A table of point defects in crystals that contain aluminium with their maximum shift of a host atom, outward shift of the neighbours and defect formation energy

Here are 10 point defects in crystals that contain aluminium. For each one the table gives the maximum shift of a host atom, outward shift of the neighbours and defect formation energy. These are calculated values, from PET-OMat-S runs in UPET 0.3.1.

```
crystal      crystal structure                                                                 defect  max. shift of a host atom (Å)  mean outward shift of neighbours (Å)  defect formation energy (eV)
Al3PN2                    Imm2                                            N vacancy, cell of 29 atoms                           0.12                                 0.028                         4.254
Al2GaIn3N6                P31m                                    Ga-on-Al antisite, cell of 36 atoms                           0.06                                 0.061                         1.718
Ti2Al2RhRu3              I-4m2                                    Ru-on-Rh antisite, cell of 32 atoms                           0.03                                -0.018                         0.782
Al3Cu                    P-3m1                           Al vacancy (next to 12 Al), cell of 35 atoms                           0.03                                -0.033                         0.410
Y2Al4FeGe2              I4/mmm                                    Ge-on-Al antisite, cell of 36 atoms                           0.06                                 0.005                         0.288
AlCuAg                    P3m1                                    Ag-on-Al antisite, cell of 27 atoms                           0.16                                 0.032                         0.173
AlCo                    P4/mmm  Co vacancy, −0.5% biaxial strain in the (001) plane, cell of 31 atoms                           0.06                                -0.063                         0.170
Al2GaSb3                  P3m1                      Ga-on-Al antisite (site 2 of 2), cell of 24 atoms                           0.01                                -0.002                         0.018
AlGaIn2Sb4               P-4m2                                    Ga-on-In antisite, cell of 32 atoms                           0.13                                -0.123                        -0.043
InAlN2                    R-3m                                    Al-on-In antisite, cell of 28 atoms                           0.16                                -0.154                        -2.643
```

Of all the crystals here, the Ga-on-Al antisite in Al2GaIn3N6 has the largest outward shift of the neighbours: 0.061 Å. At the other end sits the Al-on-In antisite in InAlN2, with -0.154 Å. Crystals with a larger outward shift of the neighbours tend to have a higher defect formation energy as well. The rule is not strict. The Ag-on-Al antisite in AlCuAg is an exception. Its outward shift of the neighbours is larger than that of the Ru-on-Rh antisite in Ti2Al2RhRu3 (0.032 Å against -0.018 Å). Yet its defect formation energy is lower: 0.173 eV against 0.782 eV. The Ga-on-Al antisite in Al2GaSb3 and the Al vacancy in Al3Cu also break the pattern. The Ga-on-Al antisite in Al2GaSb3 has the larger outward shift of the neighbours, at -0.002 Å against -0.033 Å. Yet its defect formation energy is lower: 0.018 eV against 0.410 eV. All defects here are neutral. Atoms are exchanged with the pure elements when computing their energies.